So what's in the table: 6 crystals of four elements, with Debye temperature, Young's modulus and volume per atom for each, worked out using PBEsol in Quantum ESPRESSO 7.5.

| crystal | structure | elastic Debye temperature (K) | Young's modulus (GPa) | volume per atom (Å³) |
|---|---|---|---|---|
| Zn2Cd2SeS3 | P3m1 | 253 | 60.0 | 22.73 |
| MgZnCdS3 | C222_1 | 287 | 58.3 | 22.05 |
| Al2GaSb2As | I-4m2 | 296 | 83.0 | 26.69 |
| MgTaVO6 | Cm | 349 | 85.0 | 11.62 |
| Al2GaAs2P | I-4m2 | 395 | 108.3 | 21.98 |
| Hf2TaC2N | P-3m1 | 560 | 496.3 | 11.51 |

The largest volume per atom in the table belongs to Al2GaSb2As, at 26.69 Å³, and the smallest to Hf2TaC2N, at 11.51 Å³. Volume per atom and Debye temperature mostly pull in opposite directions in this table. One exception is Al2GaSb2As against Zn2Cd2SeS3: Al2GaSb2As has the larger volume per atom (26.69 Å³ versus 22.73 Å³), but its Debye temperature is higher, 296 K versus 253 K. If you only looked at volume per atom, you'd call MgTaVO6 (11.62 Å³) and Hf2TaC2N (11.51 Å³) alike. Their Debye temperature of 349 K and 560 K says otherwise.